## Point defects in crystals that contain selenium, with calculated maximum gap near the Fermi level and maximum atomic spin moment

This entry gives maximum gap near the Fermi level and maximum atomic spin moment for 9 point defects in crystals that contain selenium. The values come from PBE calculations in CP2K 2026.2.

```
crystal   crystal structure                                                                     defect  max. gap near the Fermi level (eV)  max. spin moment of an atom (μB)
Sc2MnSe4             spinel                                               Sc vacancy, cell of 27 atoms                                 0.4                             4.523
MgZnSe2               P-4m2                                                                     25% Fe                                 0.6                             3.589
CrAgSe2                 R3m                                                 Cl-doped, cell of 28 atoms                                 0.4                             3.474
KVCu2Se4               Ama2                                                                   12.5% Co                                 0.5                             1.805
WSe2                      –                                  W-on-Se antisite, sheet, cell of 36 atoms                                 0.8                             1.515
Bi2SeO2              I4/mmm                                                 Ti-doped, cell of 25 atoms                                 0.6                             0.836
Li2Se                  Immm  F interstitial, +0.5% biaxial strain in the (110) plane, cell of 25 atoms                                 2.6                             0.700
In2SeS                    –                                                            11.1% Sb, sheet                                 1.1                             0.480
MoSeS                     –                                           V-doped, sheet, cell of 36 atoms                                 1.1                             0.418
```

For maximum atomic spin moment, the top value is 4.523 μB, for the Sc vacancy in Sc2MnSe4. The bottom value is 0.418 μB, for V-doped MoSeS. There is a tendency here. Crystals with a larger maximum gap near the Fermi level usually have a smaller maximum atomic spin moment. Compare MgZnSe2 with 25% Fe with KVCu2Se4 with 12.5% Co. MgZnSe2 with 25% Fe has the larger maximum gap near the Fermi level (0.6 eV against 0.5 eV), but its maximum atomic spin moment is larger (3.589 μB against 1.805 μB).